For 7 crystals that contain phosphorus, the minimum optical phonon frequencies were calculated with LDA using VASP, and the results are collected below. The mean atomic mass was obtained from the formula of each crystal, not calculated.

| crystal | structure | mean atomic mass (u) | min. optical phonon at Γ (cm⁻¹) |
|---|---|---|---|
| AlPS4 | P-42c | 31.03 | 72.6 |
| Al2InBP4 | Pm | 37.94 | 80.2 |
| Ga2AsP | Pmn2_1 | 61.34 | 74.4 |
| InP | wurtzite | 72.90 | 51.6 |
| In3AsP2 | Imm2 | 80.22 | 56.5 |
| In2AsP | Pmn2_1 | 83.88 | 50.5 |
| In2AsP | P-4m2 | 83.88 | 59.3 |

The highest minimum optical phonon frequency in the table belongs to Al2InBP4 (80.2 cm⁻¹), the lowest minimum optical phonon frequency to In2AsP (Pmn2_1) (50.5 cm⁻¹). In most cases, the higher the minimum optical phonon frequency, the lower the mean atomic mass. The trend does not hold for In2AsP (P-4m2) and InP, among others: In2AsP (P-4m2) has the higher minimum optical phonon frequency of the two (59.3 cm⁻¹ against 51.6 cm⁻¹) but a higher mean atomic mass (83.88 u against 72.90 u).